Films that contain titanium: work function and density of states near the Fermi level

Here we give the work function and density of states near the Fermi level of 8 films that contain titanium. The values come from RPBE calculations in SIESTA 5.4.2. The structures used here come from an earlier relaxation with PBEsol.

| crystal | crystal structure | film | work function (eV) | DOS within 0.2 eV of the Fermi level (states/eV per atom) |
|---|---|---|---|---|
| TiSi(001) | Pnma | 5.0 Å | 4.0 | 1.2 |
| TiSiGe(010) | Fdd2 | 8.6 Å | 3.6 | 0.9 |
| HfTiNbN3(110) | I4mm | 4.4 Å | 2.1 | 0.5 |
| HfTiSi2(010) | Pmc2_1 | 10.2 Å | 3.5 | 0.7 |
| TiH2(110) | fluorite | 10.8 Å | 2.5 | 0.5 |
| TiTa(010) | Cmmm | 11.5 Å | 4.0 | 1.8 |
| Ti3Sn(0001) | P6_3/mmc | 4.7 Å | 3.7 | 2.0 |
| TiNbO4(010) | Cmmm | 10.1 Å | 3.9 | 0.6 |

In most cases, a crystal with a higher density of states near the Fermi level also has a larger work function. This is a tendency, not a law. Compare TiSiGe(010) and TiNbO4(010): density of states near the Fermi level 0.9 states/eV per atom and 0.6 states/eV per atom, work function 3.6 eV and 3.9 eV. Here the crystal with the higher density of states near the Fermi level has the smaller work function, against the trend. Compare Ti3Sn(0001) with TiSi(001) as well. Their densities of states near the Fermi level are 2.0 states/eV per atom and 1.2 states/eV per atom, so the density of states near the Fermi level of Ti3Sn(0001) is higher. Their work functions are 3.7 eV and 4.0 eV. The work function of Ti3Sn(0001) is thus smaller, which again goes against the trend.